The table below lists the surface energy and mean nearest-neighbour distance of 14 films with (10-10) faces, all calculated with rigid-ion Morse in LAMMPS.

```
crystal,crystal structure,film,surface energy (J/m²),mean nearest-neighbour distance (Å)
MgNi2O3(10-10),P-3m1,5.1 Å,2.818,1.92
Mg2ZnO3(10-10),P-3m1,10.3 Å,2.784,2.00
Mn2NiO3(10-10),P-3m1,8.0 Å,2.452,2.04
ZrGe2O6(10-10),P-31m,12.7 Å,2.278,1.85
ScAl3O6(10-10),P-3m1,8.2 Å,1.924,1.84
MgNiO2(10-10),R-3m,3.5 Å,1.895,2.00
MgZnO2(10-10),R-3m,3.5 Å,1.825,1.99
CaMgO2(10-10),R-3m,4.6 Å,1.528,2.09
MgZn5O6(10-10),P31m,14.8 Å,1.276,1.95
Mg5ZnO6(10-10),P31m,14.9 Å,1.275,1.96
ZnO(10-10),wurtzite,8.5 Å,1.223,1.92
MgO(10-10),wurtzite,5.7 Å,1.210,1.93
AlCuO2(10-10),P6_3/mmc,9.9 Å,1.163,1.86
BaZnO2(10-10),P3_121,11.9 Å,1.126,2.11
```

Of all the crystals here, BaZnO2(10-10) has the largest mean nearest-neighbour distance (2.11 Å) and ScAl3O6(10-10) the smallest (1.84 Å). Whatever the mean nearest-neighbour distance, the surface energy seems to go its own way in this table.